What follows is a table of 13 crystals of three elements together with their maximum atomic spin moment and band gap on the k-point mesh. The values are not measured but calculated, using r2SCAN as implemented in VASP. The geometries on which these values rest were obtained earlier by relaxation with PBE+U. Gaps under 0.1 eV are given as zero.

| crystal | structure | max. spin moment of an atom (μB) | gap on the k-point mesh (eV) |
|---|---|---|---|
| CaCoF4 | C2/c | 2.77 | 2.2 |
| Li3Mn2F7 | C2/c | 4.61 | 3.8 |
| CaCo11O16 | P-4m2 | 2.57 | 1.1 |
| K2VF5 | C2/m | 1.84 | 1.2 |
| Li6MnO4 | P4_2/nmc | 4.38 | 2.5 |
| CrPtO3 | R-3 | 2.97 | 0.0 |
| Ba3Fe2O6 | I4/mmm | 3.88 | 1.8 |
| NiSn2F6 | Cmce | 1.76 | 1.2 |
| Sr4V6O13 | I-43m | 1.88 | 0.5 |
| LiMn5F12 | Cmmm | 4.59 | 0.0 |
| Ni6OF11 | Amm2 | 1.81 | 0.9 |
| CoCu5O4 | Aea2 | 2.63 | 0.0 |
| CsNi2F7 | Cmmm | 2.10 | 0.7 |

If one sets the maximum atomic spin moment against the band gap on the k-point mesh, no consistent pattern emerges for these crystals. Among the 3 crystals that contain manganese, the maximum atomic spin moment is 4.53 μB on average, while the remaining crystals give a mean of 2.42 μB. The maximum atomic spin moments range from 1.76 μB for NiSn2F6 up to 4.61 μB for Li3Mn2F7.